## Computed maximum atomic spin moment, density and lattice parameter a of selected crystals with the cubic perovskite structure

For 9 crystals with the cubic perovskite structure, the maximum atomic spin moment, density and lattice parameter a were calculated with GPAW at the PBEsol level. The results are given in the table.

| crystal | max. spin moment of an atom (μB) | density (g/cm³) | a (Å) |
|---|---|---|---|
| NaMnH3 | 3.7 | 2.7 | 3.693 |
| KCrF3 | 3.5 | 3.5 | 4.123 |
| KCrH3 | 3.4 | 2.8 | 3.839 |
| SrFeO3 | 2.8 | 5.8 | 3.807 |
| LaCrO3 | 2.5 | 6.9 | 3.851 |
| LaFeS3 | 2.2 | 5.2 | 4.515 |
| CdCoO3 | 1.8 | 7.1 | 3.711 |
| LaCoO3 | 1.2 | 7.5 | 3.789 |
| SrVO3 | 0.3 | 5.5 | 3.824 |

Of all entries, LaCoO3 has the highest density and NaMnH3 the lowest, with 7.5 g/cm³ and 2.7 g/cm³ respectively. Crystals with a higher density tend to have a smaller maximum atomic spin moment. A departure from this tendency is seen for SrFeO3 and LaFeS3. Although the density of SrFeO3 (5.8 g/cm³) is higher than that of LaFeS3 (5.2 g/cm³), its maximum atomic spin moment is larger, at 2.8 μB against 2.2 μB. A further exception is observed for LaCrO3 and SrVO3: the density of LaCrO3 is higher (6.9 g/cm³ against 5.5 g/cm³), but its maximum atomic spin moment is larger than that of SrVO3 (2.5 μB against 0.3 μB). A mean density of 6.6 g/cm³ is obtained for the 5 crystals that contain oxygen, compared with 3.5 g/cm³ for the rest.